Density, mean nearest-neighbour distance and band gap for a set of crystals of space group I-4m2

Below are density, mean nearest-neighbour distance and band gap for 6 crystals of space group I-4m2, as obtained from calculations with revTPSS in VASP. Unlike the other columns, the mean atomic mass does not come from the calculations but from the formula.

| crystal | density (g/cm³) | mean atomic mass (u) | mean nearest-neighbour distance (Å) | band gap (eV) |
|---|---|---|---|---|
| AlIn2N3 | 5.96 | 50 | 2.045 | 0.33 |
| GeSnO4 | 5.70 | 43 | 1.943 | 1.30 |
| GaIn2As2P | 5.16 | 80 | 2.524 | 0.18 |
| AlIn2P3 | 4.04 | 58 | 2.471 | 1.40 |
| AlIn2As3 | 5.02 | 80 | 2.558 | 0.48 |
| AlIn4P5 | 4.30 | 64 | 2.508 | 1.07 |

Where the mean nearest-neighbour distance is larger, the mean atomic mass is usually higher too. The mean nearest-neighbour distance increases steadily through the series AlIn2N3 2.045 Å, AlIn2P3 2.471 Å, AlIn2As3 2.558 Å, in which one element is replaced by the next heavier member of its group. The mean nearest-neighbour distance ranges from 1.943 Å for GeSnO4 to 2.558 Å for AlIn2As3.